## Crystals of space group P2_13 compared by minimum optical phonon frequency and elastic constant C44

None of the values in this table are measured. The minimum optical phonon frequency and elastic constant C44 of these 7 crystals of space group P2_13 come from PET-OMat-S calculations carried out in UPET.

| crystal | min. optical phonon at Γ (cm⁻¹) | C44 (GPa) |
|---|---|---|
| FeSi | 208.38 | 150.5 |
| OsSi | 120.72 | 139.6 |
| RuSi | 130.43 | 123.3 |
| CoSi | 180.17 | 122.0 |
| CoGe | 128.34 | 84.0 |
| AuSnSb | 36.76 | 14.4 |
| BaPtBi | 28.12 | 10.3 |

If we sort the table by minimum optical phonon frequency, FeSi comes out on top with 208.38 cm⁻¹ and BaPtBi at the bottom with 28.12 cm⁻¹. You will see that minimum optical phonon frequency and elastic constant C44 tend to rise together: where the minimum optical phonon frequency is higher, the elastic constant C44 is mostly higher as well. The tendency does not hold everywhere. Take CoSi and OsSi: CoSi has the higher minimum optical phonon frequency, 180.17 cm⁻¹ against 120.72 cm⁻¹, but its elastic constant C44 of 122.0 GPa is lower than the 139.6 GPa of OsSi. If we split the table, the 4 crystals that contain silicon average 159.93 cm⁻¹ in minimum optical phonon frequency, and the rest average 64.41 cm⁻¹.